**Calculated minimum direct gap and ionisation energy for films with (001) faces**

The table below lists the minimum direct gap and ionisation energy of 18 films with (001) faces, all calculated with HSE06 in the unnamed code.

| crystal | crystal structure | film | minimum direct gap (eV) | ionisation energy (eV) |
|---|---|---|---|---|
| SrGeF6(001) | Fm-3m | 12.6 Å | 8.171 | 10.43 |
| BaMoO4(001) | I4_1/a | 6.3 Å | 5.663 | 7.85 |
| TaGaO4(001) | P2/c | 12.4 Å | 4.653 | 7.95 |
| SiO2(001) | rutile | 9.4 Å | 4.516 | 7.88 |
| Ag2SO3(001) | P2_1/c | 14.1 Å | 4.141 | 6.68 |
| ZnMoO4(001) | P2/c | 7.3 Å | 4.043 | 8.58 |
| Li2O(001) | Pnma | 11.7 Å | 3.894 | 4.74 |
| GaBiO3(001) | Pcca | 5.0 Å | 3.625 | 5.93 |
| Ca2PN3(001) | Cmce | 11.2 Å | 3.450 | 4.70 |
| Sr5TeSe4(001) | I4/m | 9.4 Å | 3.065 | 5.01 |
| GeN2(001) | Pa-3 | 4.7 Å | 3.062 | 5.65 |
| Ba2SrS3(001) | Immm | 13.2 Å | 3.030 | 4.31 |
| Bi2SO2(001) | Pnnm | 7.6 Å | 2.556 | 5.44 |
| BaTiS4(001) | C2/c | 11.1 Å | 2.428 | 5.79 |
| LaBiO4(001) | C2/c | 10.3 Å | 2.344 | 6.68 |
| Sr2NF(001) | Fd-3m | 5.3 Å | 1.359 | 2.74 |
| AlSiP3(001) | Pnma | 12.1 Å | 1.292 | 5.55 |
| Sr3SiO(001) | Pnma | 3.5 Å | 0.444 | 2.66 |

In general, the minimum direct gap rises with the ionisation energy, though not in every case. A case that does not fit is the comparison of LaBiO4(001) (ionisation energy 6.68 eV, minimum direct gap 2.344 eV) with Li2O(001) (ionisation energy 4.74 eV, minimum direct gap 3.894 eV), where the higher ionisation energy is accompanied by a smaller minimum direct gap.

A mean minimum direct gap of 2.084 eV is found for the 3 crystals that contain silicon, against 3.699 eV for all other entries. Among the crystals listed, SrGeF6(001) has the largest minimum direct gap, at 8.171 eV, while Sr3SiO(001) has the smallest, at 0.444 eV.